**A look at bulk modulus, volume per atom and shear modulus in crystals that contain lanthanum**

Collected below are 13 crystals that contain lanthanum and their bulk modulus, volume per atom and shear modulus, each value the result of a MACE-MPA-0 calculation in MACE.

| crystal | bulk modulus (GPa) | volume per atom (Å³) | shear modulus (GPa) |
|---|---|---|---|
| LaSnB12 (P4/mmm) | 181.9 | 10.402 | 76.32 |
| LaAl2BiO6 (R3) | 154.3 | 11.356 | 91.13 |
| LaTaSi2O8 (I-4m2) | 179.1 | 12.101 | 68.93 |
| LaLuAl2O6 (P-3m1) | 150.9 | 12.477 | 60.20 |
| KLaTa2O6 (P4/mmm) | 191.2 | 13.286 | 66.77 |
| La4Zr3HfO14 (R-3m) | 165.8 | 14.574 | 82.87 |
| La2YTaO7 (Cmmm) | 139.7 | 15.025 | 71.73 |
| LaN (rock salt) | 124.0 | 18.619 | 61.67 |
| La2MnGa6 (Fm-3m) | 60.1 | 20.309 | 41.51 |
| LaCeTeO2 (I4mm) | 63.7 | 21.722 | 39.50 |
| LaGaInPd (Cmmm) | 68.0 | 23.491 | 28.87 |
| La2Be3As4 (P-6m2) | 58.2 | 24.465 | 29.64 |
| La8Se3S3N4 (Pm) | 57.0 | 25.675 | 29.15 |

LaAl2BiO6 tops the list for shear modulus with 91.13 GPa, while LaGaInPd comes last with 28.87 GPa. By and large, the higher the shear modulus, the smaller the volume per atom. Not every pair fits. With a shear modulus of 82.87 GPa, La4Zr3HfO14 is ahead of LaTaSi2O8 at 68.93 GPa, but its volume per atom of 14.574 Å³ is larger than the 12.101 Å³ of LaTaSi2O8. Likewise, the shear modulus of La2YTaO7 is higher than that of LaLuAl2O6, 71.73 GPa compared with 60.20 GPa, and still its volume per atom is larger: 15.025 Å³ for La2YTaO7, 12.477 Å³ for LaLuAl2O6. For shear modulus, the 7 crystals that contain oxygen average 68.73 GPa, against 44.53 GPa for the others.